### Calculated density, net spin moment per atom and mean nearest-neighbour distance for crystals that contain palladium

Calculations with PBE in VASP 6.6.1 provide the density, net spin moment per atom and mean nearest-neighbour distance of the 17 crystals that contain palladium compiled below. The mean atomic mass follows from the formula alone and was not calculated.

| crystal | density (g/cm³) | net moment per atom (μB) | mean nearest-neighbour distance (Å) | mean atomic mass (u) |
|---|---|---|---|---|
| Fe2Pd3Pt3 (Fmm2) | 14.3 | 0.985 | 2.7114 | 127.0 |
| MnFePd6 (P4/mmm) | 10.5 | 1.100 | 2.7431 | 93.7 |
| Ni6Pd (R-3) | 9.4 | 0.611 | 2.4872 | 65.5 |
| CoPd (CsCl type) | 10.2 | 1.124 | 2.5981 | 82.7 |
| MnFe2Ni7Pd2 (Pmm2) | 9.1 | 1.219 | 2.5343 | 65.9 |
| MnCoCu3Pd3 (P-4m2) | 9.5 | 0.819 | 2.6229 | 78.0 |
| Co2Pd (I4/mmm) | 9.9 | 1.258 | 2.4954 | 74.8 |
| Co2Ni2CuPd (P3m1) | 9.4 | 0.832 | 2.4873 | 67.5 |
| NiAu2Pd2Pt3 (Fmm2) | 16.6 | 0.204 | 2.7390 | 156.3 |
| LiFePd2O4 (C2/m) | 6.6 | 0.292 | 1.9056 | 42.5 |
| FeCoNiPd (P31m) | 9.4 | 1.373 | 2.5584 | 70.0 |
| Fe2PdPt (I4/mmm) | 12.3 | 1.665 | 2.6844 | 103.3 |
| Co5Pd (P-6m2) | 9.5 | 1.443 | 2.4708 | 66.8 |
| MnCoNi3Pd3 (P4mm) | 9.7 | 1.046 | 2.5690 | 76.2 |
| FeCo2Pd2 (I4/mmm) | 9.9 | 1.386 | 2.5065 | 77.3 |
| CoNiCuPd (Pmm2) | 9.6 | 0.642 | 2.5104 | 71.9 |
| NiPdPt2 (Pmmm) | 15.9 | 0.412 | 2.6882 | 138.8 |

Within the present data, the net spin moment per atom gives no clear indication of the mean nearest-neighbour distance.

Volumes from PBE are typically somewhat larger than measured ones, so the densities are slightly too low.